The minimum optical phonon frequency and formation energy of crystals of space group Pmm2

Using MACE with MACE-MPA-0, the minimum optical phonon frequency and formation energy were calculated for 11 crystals of space group Pmm2, and the results are gathered in the table.

```
crystal	min. optical phonon at Γ (cm⁻¹)	formation energy (eV/atom)
TiCo2RuSi8	81.9	-0.3542
NiIrSi2	108.5	-0.5023
ZnSnBiP	17.5	0.0188
ZrHfGe2O6	-216.4	-2.4318
CuPd3Sn2Bi2	20.7	-0.1619
LaScO3	107.2	-3.3911
Re3Mo	67.8	0.1213
Cd6B2C3O3	-91.1	0.0102
AlInSbAs	58.6	-0.2196
AlCuSn2O6	-159.1	-1.5490
Ti3TaSi3Ge	-61.9	-0.4278
```

Of all entries, NiIrSi2 shows the highest minimum optical phonon frequency, 108.5 cm⁻¹, and ZrHfGe2O6 the lowest, −216.4 cm⁻¹. For these crystals, the formation energy and the minimum optical phonon frequency appear to vary independently of each other. The mean minimum optical phonon frequency is −89.8 cm⁻¹ among the 4 crystals that contain oxygen and 41.9 cm⁻¹ among the rest.

In the phonon table, negative frequencies stand for imaginary ones, so any structure that shows them is not stable in the form listed.